GPAW 26.7.0 calculations with WC give the electron affinity and minimum direct gap of the 6 films with (11-20) faces listed here. Structures were relaxed beforehand with LDA.

```
crystal          crystal structure             film  electron affinity (eV)  minimum direct gap (eV)
Zn2TeSe(11-20)                P3m1            4.1 Å                   2.946                      2.8
AlInAsP(11-20)                 R3m            8.1 Å                   4.017                      1.7
Si2Ge3Sn(11-20)               P3m1  8.0 Å, H-capped                   3.222                      1.2
ZnSiAsP(11-20)                 R3m            7.7 Å                   4.678                      0.8
Zn2AsBr(11-20)                 R3m           10.1 Å                   4.189                      0.8
B3SbAsP(11-20)                P3m1            6.8 Å                   4.638                      0.6
```

The electron affinity is largest for ZnSiAsP(11-20), at 4.678 eV, and smallest for Zn2TeSe(11-20), at 2.946 eV. A larger electron affinity tends to go with a smaller minimum direct gap.

Counter to this, the minimum direct gap of AlInAsP(11-20) (1.7 eV) is larger than that of Si2Ge3Sn(11-20) (1.2 eV), although AlInAsP(11-20) has the larger electron affinity (4.017 eV against 3.222 eV). A mean electron affinity of 4.444 eV holds for the 3 crystals that contain phosphorus, compared with 3.452 eV for the others.